The maximum atomic spin moment and density of crystals of four elements

Using the unnamed code and LDA, we calculated the maximum atomic spin moment and density for 13 crystals of four elements, and the table shows the results.

| crystal | structure | max. spin moment of an atom (μB) | density (g/cm³) |
|---|---|---|---|
| MnFe3NiPt | P3m1 | 2.3 | 11.605 |
| CoNiPt2Si2 | R-3m | 1.5 | 11.184 |
| FeNiPt2Si2 | R-3m | 2.8 | 11.004 |
| EuTi2PbO6 | I-42m | 6.5 | 7.977 |
| VIrRu2O8 | Pm | 0.3 | 7.966 |
| VTl4SnF12 | P-3m1 | 0.8 | 7.502 |
| BaCaRu2O6 | Imm2 | 0.3 | 6.812 |
| Ba2SrCo3O6 | C2 | 2.1 | 5.996 |
| V3Co2NiSi3 | P3m1 | 0.0 | 5.959 |
| Sr2TiMoO6 | I4/m | 0.0 | 5.880 |
| TiNb2VO8 | Cm | 1.2 | 4.651 |
| ScCuAsCl | R3m | 0.0 | 4.293 |
| Ca2Cu3Cl2O4 | I4/mmm | 0.3 | 4.152 |

The density barely differs between EuTi2PbO6 (7.977 g/cm³) and VIrRu2O8 (7.966 g/cm³), but the maximum atomic spin moment clearly does, at 6.5 μB and 0.3 μB. A higher density mostly comes with a larger maximum atomic spin moment.

VIrRu2O8 and Ba2SrCo3O6 go against this trend. VIrRu2O8 has the higher density (7.966 g/cm³ against 5.996 g/cm³), yet its maximum atomic spin moment is smaller, at 0.3 μB against 2.1 μB. A further case involves BaCaRu2O6 and TiNb2VO8: although BaCaRu2O6 has the higher density, 6.812 g/cm³ to the 4.651 g/cm³ of TiNb2VO8, the maximum atomic spin moment of BaCaRu2O6 is smaller, 0.3 μB against 1.2 μB.